## Shear modulus, bulk modulus and minimum optical phonon frequency across crystals that contain titanium

This entry covers 11 crystals that contain titanium. Their shear modulus, bulk modulus and minimum optical phonon frequency come from PET-OMat-S calculations run in UPET.

| crystal | structure | shear modulus (GPa) | bulk modulus (GPa) | min. optical phonon at Γ (cm⁻¹) |
|---|---|---|---|---|
| TiAlB4 | Pmmm | 183 | 218.06 | 223.0 |
| HfTiB2 | Pmc2_1 | 159 | 192.27 | 136.6 |
| HfTiCuSb3 | Pmm2 | 44 | 90.91 | 65.1 |
| HfTiGe2 | P4/mmm | 35 | 111.87 | 79.3 |
| TiNiSi2 | Pmmn | 61 | 139.06 | 128.3 |
| Li2TiAu | P4/mmm | 21 | 52.93 | 97.9 |
| TiNbMoC2 | R3m | 114 | 225.12 | 137.1 |
| TiAlInCu | P4mm | 51 | 101.01 | 96.5 |
| TiVW | Imma | 42 | 169.83 | 114.2 |
| HfTi3CN3 | R3m | 160 | 255.24 | 114.0 |
| Ti3MoCN | Imm2 | 69 | 172.43 | 144.0 |

The minimum optical phonon frequency ranges from 65.1 cm⁻¹ for HfTiCuSb3 up to 223.0 cm⁻¹ for TiAlB4. A higher shear modulus tends to come with a higher minimum optical phonon frequency in this table. It does not hold for HfTiCuSb3 and Li2TiAu. Here the crystal with the higher shear modulus, HfTiCuSb3 (44 GPa against 21 GPa), is also the one whose minimum optical phonon frequency is lower (65.1 cm⁻¹ against 97.9 cm⁻¹). Calculations of this kind do not show whether all of these crystals can actually be made, and some of them exist only on paper.